**Calculated distance to the site's neighbours and change in volume per atom of point defects in crystals that contain cadmium**

Listed below are the distance to the site's neighbours and change in volume per atom of 15 point defects in crystals that contain cadmium, as calculated with PET-OMat-S in UPET 0.3.1.

| crystal | crystal structure | defect | mean distance to neighbours (Å) | change in volume (%) |
|---|---|---|---|---|
| Cd3SeS2 | P3m1 | 16.7% As | 2.5926 | 0.148 |
| Cd4SeS3 | P3m1 | 6.25% Al | 2.4098 | −1.161 |
| Zn2CdO3 | Cm | 12.5% Mn | 2.0752 | 1.080 |
| Zn2CdHgS4 | R3m | Se-doped, cell of 32 atoms | 2.5865 | 0.921 |
| Mg4CdO5 | I-4m2 | 20% N | 2.1087 | 2.744 |
| Cd3Hg3Te4Se2 | Cm | Sb-doped, cell of 24 atoms | 2.7726 | 1.423 |
| CdCu2SnTe4 | I-42m | Mg-doped, cell of 32 atoms | 2.8085 | 2.310 |
| Al2CdSO3 | R-3m | Ag-doped, cell of 28 atoms | 2.2588 | −0.299 |
| CdCO3 | R-3c | 16.7% Ga | 2.0588 | −4.072 |
| CdAs2 | I4_122 | Cl-doped, cell of 24 atoms | 3.0562 | 0.148 |
| Mg2CdSnSe4 | P4/mmm | In-doped, cell of 32 atoms | 2.8654 | 0.593 |
| Cd3HgS4 | P-43m | Ag-doped, cell of 32 atoms | 2.5443 | −0.350 |
| Cd2HgTe2Se | P3m1 | Mn-doped, cell of 24 atoms | 2.6816 | −1.317 |
| CdCu2 | P6_3/mmc | 8.33% Ag | 2.9457 | −0.460 |
| CdSe | zinc blende | Ga-doped, cell of 32 atoms | 2.4996 | −0.755 |

- No clear relation between distance to the site's neighbours and change in volume per atom is apparent in this table.
- Nearly matching distances to the site's neighbours (2.0752 Å and 2.0588 Å) are found for Zn2CdO3 with 12.5% Mn and CdCO3 with 16.7% Ga, yet their changes in volume per atom of 1.080 % and −4.072 % are clearly distinct.
- Values of the change in volume per atom range from −4.072 % for CdCO3 with 16.7% Ga to 2.744 % for Mg4CdO5 with 20% N.